Crystals of space group I-4: volume per atom and band gap

The following table gives volume per atom and band gap for each of 9 crystals of space group I-4, as calculated at the PBEsol level in GPAW.

| crystal | volume per atom (Å³) | band gap (eV) |
|---|---|---|
| LaYV2O8 | 12.390 | 2.75 |
| Ga2CdS4 | 22.366 | 2.10 |
| AlAg2BSe4 | 21.331 | 1.23 |
| GaInHgTe4 | 32.505 | 0.64 |
| CaMgPb2P4 | 28.210 | 0.51 |
| GaInCu2Se4 | 22.896 | 0.00 |
| YGaAg2H8 | 9.997 | 0.00 |
| ZnCdGe2As4 | 23.705 | 0.00 |
| YInAg2H8 | 10.406 | 0.00 |

No clear connection between the band gap and the volume per atom can be seen in these data. If the table is split into the 3 crystals that contain indium and the remainder, the mean band gap is 0.21 eV in the first group and 1.10 eV in the second.